Table of formation energy and Fermi velocity for crystals that contain yttrium

The table lists the calculated formation energy and Fermi velocity of 12 crystals that contain yttrium, obtained with PBEsol in GPAW 26.7.0. Unlike the other quantities, the mean atomic mass is taken from the formula rather than calculated.

```
crystal	formation energy (eV/atom)	mean atomic mass (u)	mean Fermi velocity (×10⁵ m/s)
YMg2 (P6/mmm)	-0.08	46	4.540
YS (NiAs type)	-2.04	60	4.684
LiY2Ru (Heusler)	-0.23	71	4.514
YGe2 (P6/mmm)	-0.57	78	7.247
LuYMgAl (F-43m)	-0.27	79	3.757
YAgTeO (R3m)	-1.42	85	2.490
YVRu2 (P4/mmm)	-0.20	85	2.701
YAsTeSe (R3m)	-0.64	93	3.892
YAg2 (P6/mmm)	-0.29	102	5.057
LaYMgOs (F-43m)	0.02	111	4.308
YCdPt (I4mm)	-0.75	132	5.655
YPb2 (P6/mmm)	-0.27	168	6.067
```

YGe2 has the highest Fermi velocity in the table, at 7.247 ×10⁵ m/s, and YAgTeO the lowest, at 2.490 ×10⁵ m/s. No consistent connection between Fermi velocity and mean atomic mass appears in the table.